### Computed density, formation energy and mean nearest-neighbour distance for crystals that contain tantalum

The table below holds the density, formation energy and mean nearest-neighbour distance of 17 crystals that contain tantalum, obtained from PBEsol calculations performed in GPAW.

<table>
<tr><th>crystal</th><th>density (g/cm³)</th><th>formation energy (eV/atom)</th><th>mean nearest-neighbour distance (Å)</th></tr>
<tr><td>TaNb2PO10 (Pm)</td><td>5.11</td><td>-2.43</td><td>1.7595</td></tr>
<tr><td>Ta2NbRuO8 (Cmmm)</td><td>8.31</td><td>-2.36</td><td>2.0024</td></tr>
<tr><td>ZrTaC2 (I4_1/amd)</td><td>10.49</td><td>-0.84</td><td>2.2499</td></tr>
<tr><td>TaNb2VAs2P2 (Pmm2)</td><td>8.31</td><td>-0.84</td><td>2.4969</td></tr>
<tr><td>ZrTa2C3 (P-3m1)</td><td>11.80</td><td>-0.80</td><td>2.2404</td></tr>
<tr><td>Sr2TaAlTe6 (C2/m)</td><td>6.20</td><td>-0.68</td><td>2.8491</td></tr>
<tr><td>TaPt (P4/mmm)</td><td>19.62</td><td>-0.65</td><td>2.7928</td></tr>
<tr><td>ZrTaInC (P-6m2)</td><td>10.14</td><td>-0.65</td><td>2.4256</td></tr>
<tr><td>TaNi6Si4 (P-6m2)</td><td>8.32</td><td>-0.59</td><td>2.2821</td></tr>
<tr><td>TiTa2Si3Ge3 (C2)</td><td>8.79</td><td>-0.50</td><td>2.6036</td></tr>
<tr><td>TaW3Mo2B2P2 (Pm)</td><td>13.04</td><td>-0.35</td><td>2.2675</td></tr>
<tr><td>TaCoRuMo (Pmmm)</td><td>12.92</td><td>-0.06</td><td>2.6644</td></tr>
<tr><td>TaW3 (Cmmm)</td><td>18.88</td><td>-0.06</td><td>2.7264</td></tr>
<tr><td>TaW6Mo (P2/m)</td><td>18.08</td><td>-0.04</td><td>2.7182</td></tr>
<tr><td>TaRu2 (cubic Laves)</td><td>14.05</td><td>-0.04</td><td>2.6655</td></tr>
<tr><td>Ta2VC3 (P-6)</td><td>11.33</td><td>-0.04</td><td>2.0993</td></tr>
<tr><td>YTaW3Mo (R3m)</td><td>14.05</td><td>0.10</td><td>2.8238</td></tr>
</table>

At the extremes of formation energy lie YTaW3Mo, with 0.10 eV/atom, and TaNb2PO10, with -2.43 eV/atom. A higher formation energy mostly goes with a higher density. Ta2VC3 departs from this trend: its formation energy of -0.04 eV/atom exceeds the -0.65 eV/atom of TaPt, yet its density of 11.33 g/cm³ is lower than the 19.62 g/cm³ of TaPt. Crystals that contain niobium, 3 in number, average -1.88 eV/atom in formation energy, while the rest average -0.37 eV/atom.